For 14 crystals of space group Pm, the formation energies were calculated with r2SCAN+D3(BJ) using GPAW, and the results are collected below. The mean atomic mass is not a calculated result but follows from the chemical formula.

```
crystal      mean atomic mass (u)  formation energy (eV/atom)
Hf2Sn2Se5S3                  90.5                      -1.032
Mo4TeSe3S4                   73.0                      -0.843
W3MoTe2Se6                  114.7                      -0.522
ReW3Te6Se2                  138.4                      -0.191
ZrHfMo2S8                    59.8                      -1.280
W3MoTe6Se2                  130.9                      -0.262
TiTeSe2                      83.4                      -0.827
ZrTeSe2                      94.2                      -1.089
Re4Te5Se3                   135.0                      -0.097
W3MoSe4S4                    91.0                      -0.842
Sn4Te5S3                    100.8                      -0.264
NbGaSe2S2                    64.1                      -0.804
In4TeSeS2                    91.2                      -0.645
MoTeSe                      100.8                      -0.446
```

A higher formation energy mostly goes with a higher mean atomic mass, though not in every case. The trend does not hold for NbGaSe2S2 and ZrTeSe2, among others: NbGaSe2S2 has the higher formation energy of the two (-0.804 eV/atom against -1.089 eV/atom) but a lower mean atomic mass (64.1 u against 94.2 u). Values of formation energy range from -1.280 eV/atom for ZrHfMo2S8 to -0.097 eV/atom for Re4Te5Se3.

Calculations of this kind do not show whether all of these crystals can be made. Some of them exist only on paper.